Calculations with SevenNet-l3i5+D3(BJ) in SevenNet 0.13.0 supplied the elastic constant C44 and elastic constant C12 for the 12 crystals that contain indium listed here. The column for mean atomic mass stands apart from the others, since it is obtained from the formula alone.

```
crystal    structure  C44 (GPa)  mean atomic mass (u)  C12 (GPa)
GaInTe2        P-6m2          7                109.94       25.9
Ga3InTe4        P3m1          8                104.30       28.5
GaIn5Se5S       P3m1          7                 89.23       32.7
GaInSe2        P-6m2          7                 85.62       32.0
AlInAs2        I-42d         33                 72.91       48.4
In2S3           R-3m         10                 65.16       48.5
ZnInTlO4         R3m         39                 64.08      124.7
GaInS2         P-6m2          6                 62.17       33.0
Y2GaInN4       P-42m         39                 52.30      117.9
AlInP2         I-42d         47                 50.94       54.0
GaInCu2O4      P-6m2         25                 46.95       93.9
Al2GaInN4      P-42m        126                 36.82      138.2
```

Among these crystals, Al2GaInN4 has the highest elastic constant C12, at 138.2 GPa, and GaInTe2 the lowest, at 25.9 GPa. Where the elastic constant C12 is higher, the mean atomic mass is generally lower. One departure from the rule concerns ZnInTlO4 and AlInP2. Although ZnInTlO4 has the higher elastic constant C12 (124.7 GPa, compared with 54.0 GPa), its mean atomic mass of 64.08 u is higher than the 50.94 u of AlInP2.